**Table of band gap and refractive index at 193 nm: crystals that contain nitrogen**

For 18 crystals that contain nitrogen, the following table gives the band gap and refractive index at 193 nm. All values were calculated with PBEsol, using VASP 6.6.1.

| crystal | structure | band gap (eV) | refractive index at 193 nm |
|---|---|---|---|
| VN | rock salt | 0.0 | 2.29 |
| ZrN | rock salt | 0.0 | 2.56 |
| CuAsN2 | C2 | 0.0 | 2.05 |
| Lu2YAlN | P4/mmm | 0.0 | 1.24 |
| LuYN2 | P-3m1 | 0.0 | 2.45 |
| Zr2HfTiN2 | Amm2 | 0.0 | 1.88 |
| Sn2PN3 | P2_1 | 0.0 | 1.97 |
| CaMg2AsN | P4/mmm | 0.0 | 1.42 |
| Zr2TiNbN2 | Amm2 | 0.0 | 1.76 |
| Mg3BN3 | P4/mmm | 0.1 | 2.40 |
| Al3B3SbP2N3 | P31m | 0.5 | 2.72 |
| AlGa4In3N8 | Pm | 0.8 | 2.35 |
| LuScC3N6 | Cm | 1.9 | 2.16 |
| ZnCdC2N4 | R-3m | 2.1 | 2.05 |
| Al6AsN5 | P31m | 2.7 | 2.78 |
| Si5SnN8 | Pm | 3.0 | 2.76 |
| Mg2PN3 | Cmc2_1 | 3.6 | 2.58 |
| SiN2 | Pa-3 | 5.1 | 3.20 |

- The refractive index at 193 nm ranges from 1.24 for Lu2YAlN to 3.20 for SiN2.
- As a rule, though not always, the crystals whose band gap is larger are also those whose refractive index at 193 nm is higher.
- An exception is ZnCdC2N4: its band gap is larger than that of ZrN (2.1 eV against 0.0 eV), yet its refractive index at 193 nm is lower (2.05 against 2.56).